The following table holds the minimum optical phonon frequency, band gap and elastic constant C11 of 15 crystals of three elements. The values come from calculations in SIESTA 5.4.2 with PBE+D3(BJ).

| crystal | structure | min. optical phonon at Γ (cm⁻¹) | band gap (eV) | C11 (GPa) |
|---|---|---|---|---|
| CdSnO3 | R32 | 87.8 | 0.230 | 229.3 |
| BiSbI6 | R3 | 36.9 | 2.114 | 28.3 |
| Ga2TeSe | P-3m1 | 24.8 | 0.368 | 77.4 |
| Mg3Ag2S4 | P-43m | 56.8 | 1.323 | 71.5 |
| Na2Cd3Te4 | P-43m | 25.6 | 1.101 | 40.0 |
| CaPbF4 | R-3m | 86.1 | 4.676 | 101.5 |
| Mg3Ag2Se4 | P-43m | 31.7 | 0.955 | 61.5 |
| BaLiP | P-62m | 77.1 | 0.718 | 50.2 |
| Zn3CdO4 | P-43m | 98.2 | 0.480 | 173.7 |
| Al2AsP | R3m | 86.1 | 1.381 | 144.8 |
| Li2CuBr3 | P-3m1 | 50.8 | 2.376 | 64.3 |
| BiSbSe3 | R3m | 52.5 | 0.000 | 95.6 |
| Mg2BiCl | R3m | 75.0 | 0.240 | 63.3 |
| RbLaCl4 | R-3m | 47.2 | 4.061 | 42.4 |
| SiSnC2 | P6_3mc | 84.8 | 1.080 | 321.4 |

The elastic constant C11 and the minimum optical phonon frequency tend to rise together: where the elastic constant C11 is higher, the minimum optical phonon frequency is mostly higher as well. The tendency does not hold for Ga2TeSe compared with BaLiP. Although the elastic constant C11 of Ga2TeSe is higher, at 77.4 GPa against 50.2 GPa, its minimum optical phonon frequency of 24.8 cm⁻¹ is lower than the 77.1 cm⁻¹ of BaLiP. SiSnC2 shows the highest elastic constant C11 in the table, 321.4 GPa. The lowest elastic constant C11, 28.3 GPa, belongs to BiSbI6.